## Maximum gap near the Fermi level and substitution energy in fluorine-doped crystals

For 13 fluorine-doped crystals, the maximum gap near the Fermi level and substitution energy were calculated with PBEsol using the unnamed code, and the results are collected in the following table.

| crystal | crystal structure | defect | max. gap near the Fermi level (eV) | substitution energy (eV) |
|---|---|---|---|---|
| HfO2 | Pca2_1 | F-doped, cell of 24 atoms | 4.285 | 2.2 |
| WO3 | P-42_1m | F-doped, cell of 32 atoms | 0.734 | -0.9 |
| BaTi2PbO6 | I4mm | F-doped, cell of 40 atoms | 1.988 | -0.4 |
| GdTaO4 | C2/c | F-doped, cell of 24 atoms | 3.584 | 1.3 |
| Mg3ZnO4 | R-3m | F-doped, cell of 32 atoms | 2.646 | 1.4 |
| Hf2TiVO8 | Pm | F-doped, cell of 24 atoms | 2.620 | 0.2 |
| InCu7O4 | C2/m | F-doped, cell of 36 atoms | 0.304 | -0.4 |
| BaTiO3 | R3m | F-doped, cell of 35 atoms | 1.930 | -0.7 |
| InAgSe2O8 | C2/m | F-doped, cell of 48 atoms | 0.833 | -0.6 |
| SiGeO4 | Cmmm | F-doped, cell of 24 atoms | 2.150 | 2.3 |
| ZrO2 | Pca2_1 | F-doped, cell of 24 atoms | 3.750 | 1.2 |
| K2TaSbO6 | Fm-3m | F-doped, cell of 40 atoms | 1.539 | 0.3 |
| LiNbO3 | R-3 | F-doped, cell of 40 atoms | 3.254 | 0.5 |

The largest maximum gap near the Fermi level in the table belongs to F-doped HfO2 (4.285 eV), while F-doped InCu7O4 has the smallest (0.304 eV). Crystals with a larger maximum gap near the Fermi level tend to have a higher substitution energy as well, although the relation is not strict. A case that does not fit is that of F-doped ZrO2 and F-doped SiGeO4. The maximum gap near the Fermi level is 3.750 eV for F-doped ZrO2 and 2.150 eV for F-doped SiGeO4, and the substitution energy is 1.2 eV and 2.3 eV, so the crystal with the larger maximum gap near the Fermi level here has the lower substitution energy.

The defects are neutral, and their energies refer to atoms exchanged with the pure elements.